For 8 crystals that contain tellurium I have put together the formation energies below. None of these numbers are measured. They come from PBEsol calculations run in VASP 6.6.1. The mean atomic mass column did not need any calculation, since it comes straight from the chemical formula.

| crystal | structure | formation energy (eV/atom) | mean atomic mass (u) |
|---|---|---|---|
| Pb4TeSe3 | R-3m | −0.49 | 149 |
| BeHg2Te3 | P3m1 | −0.13 | 132 |
| Cd4Pb2Te3Se3 | P3m1 | −0.35 | 124 |
| Cd7Te3Se3S | Cm | −0.37 | 103 |
| CoPdTe2Se2 | P2/m | −0.32 | 96 |
| Ba2GeTeSe2S | Pm | −1.31 | 95 |
| Sc2GeTeSeS2 | Imm2 | −1.17 | 62 |
| K3NaTe2O6 | P-3 | −1.54 | 41 |

There is a tendency for a higher formation energy to go with a higher mean atomic mass. It is a tendency, not a strict rule. Compare CoPdTe2Se2 with Pb4TeSe3: the formation energy is −0.32 eV/atom for CoPdTe2Se2 and −0.49 eV/atom for Pb4TeSe3, so CoPdTe2Se2 has the higher formation energy. Even so, its mean atomic mass of 96 u is lower than the 149 u of Pb4TeSe3.